For 12 crystals that contain magnesium, the table gives the elastic constant C44, minimum optical phonon frequency and maximum zone-centre phonon frequency without LO shift as calculated with PBEsol+D3(BJ) in SIESTA.

\begin{tabular}{lrrrr}
\hline
crystal & structure & C44 (GPa) & min. optical phonon at Γ (cm⁻¹) & max. phonon at Γ, no LO shift (cm⁻¹) \\
\hline
Ca2MgO3 & P-3m1 & 100 & 175.4 & 576.5 \\
MgGeN2 & P3m1 & 50 & 148.6 & 818.8 \\
MgGeN2 & R3m & 48 & 142.7 & 821.0 \\
MgSnN2 & P3m1 & 47 & 124.5 & 659.3 \\
Mg4CdSe3S2 & I-4m2 & 23 & 39.6 & 381.1 \\
MgCd4Se5 & I-4m2 & 21 & 31.8 & 315.2 \\
Mg2HgTe2Se & I-4m2 & 16 & 20.8 & 282.3 \\
MgZnSe2 & P3m1 & 15 & 49.1 & 313.1 \\
MgZnSe2 & P6\_3mc & 13 & 28.0 & 347.4 \\
MgCd3Se2S2 & R3m & 12 & 25.6 & 328.4 \\
MgHg3Se2S2 & R3m & 8 & 11.2 & 329.7 \\
Mg4CdTeS4 & R3m & 1 & 15.1 & 391.7 \\
\hline
\end{tabular}

Crystals with a higher minimum optical phonon frequency mostly have a higher elastic constant C44 as well. The tendency fails for MgZnSe2 (P3m1) against MgCd4Se5: the minimum optical phonon frequency of MgZnSe2 (P3m1) is higher (49.1 cm⁻¹ versus 31.8 cm⁻¹), and still its elastic constant C44 is lower (15 GPa versus 21 GPa). The elastic constant C44 ranges from 1 GPa for Mg4CdTeS4 to 100 GPa for Ca2MgO3.